Results for crystals that contain iridium: basal-plane Drude plasma energy and bulk modulus

For 11 crystals that contain iridium, the basal-plane Drude plasma energy and bulk modulus were calculated with PBEsol in VASP. The results follow.

\begin{tabular}{lrrr}
\hline
crystal & structure & basal-plane Drude plasma energy (eV) & bulk modulus (GPa) \\
\hline
Al3NiPtIr & P4mm & 5.39 & 206.43 \\
NiIrGe & P4/nmm & 3.46 & 236.11 \\
AlCuAgIr & P3m1 & 6.36 & 170.35 \\
LaIrSi3 & I4mm & 4.00 & 134.39 \\
In3Ir2 & P-3m1 & 5.78 & 151.60 \\
SrIrAs & P6\_3/mmc & 5.92 & 89.97 \\
AgIr2W & P4/mmm & 7.69 & 252.32 \\
AlCuIrRu & P4mm & 4.75 & 232.88 \\
SrGa2Ir3 & P6/mmm & 3.91 & 168.61 \\
NaIrSi3 & I4mm & 5.84 & 104.29 \\
Al3CoIr2 & P-3m1 & 4.28 & 228.26 \\
\hline
\end{tabular}

AgIr2W shows the highest basal-plane Drude plasma energy of the set, 7.69 eV, and NiIrGe the lowest, 3.46 eV. Sorting by bulk modulus gives no consistent order in basal-plane Drude plasma energy. The bulk modulus hardly separates AlCuAgIr (170.35 GPa) from SrGa2Ir3 (168.61 GPa). Their basal-plane Drude plasma energies, 6.36 eV and 3.91 eV, differ distinctly.